For 15 crystals of space group I4/mmm, the densities were calculated with LDA using VASP, and the results are collected in the table below. Note on the mean atomic mass: it follows from the composition and is not an output of the calculations. With LDA, the calculated volumes are typically slightly smaller than measured, so the densities come out slightly too high.

| crystal | mean atomic mass (u) | density (g/cm³) |
|---|---|---|
| Hf | 178.49 | 14.3 |
| HfH2 | 60.17 | 12.0 |
| YIr2Si2 | 105.90 | 11.1 |
| WSi2 | 80.00 | 10.1 |
| LuC2 | 66.33 | 9.2 |
| In | 114.82 | 7.7 |
| Sn | 118.71 | 7.6 |
| PbC2 | 77.07 | 7.3 |
| Ga | 69.72 | 6.7 |
| Be3Ru | 32.03 | 5.9 |
| BaF3 | 48.58 | 5.8 |
| SnF4 | 38.94 | 5.3 |
| Ti3O4 | 29.66 | 5.2 |
| TiH2 | 16.63 | 4.0 |
| ScAl3 | 31.48 | 3.1 |

Of the crystals listed, Hf has the highest density (14.3 g/cm³) and ScAl3 the lowest (3.1 g/cm³). The density and the mean atomic mass broadly move together: crystals with a higher density mostly show a higher mean atomic mass. HfH2 and Sn go against this tendency. HfH2 has the higher density (12.0 g/cm³ against 7.6 g/cm³), yet its mean atomic mass is lower (60.17 u against 118.71 u). Sn is the less dense of the two even though its atoms are heavier. The reason is that they take up more room, with a volume per atom of 25.80 Å³ against 8.30 Å³ for HfH2.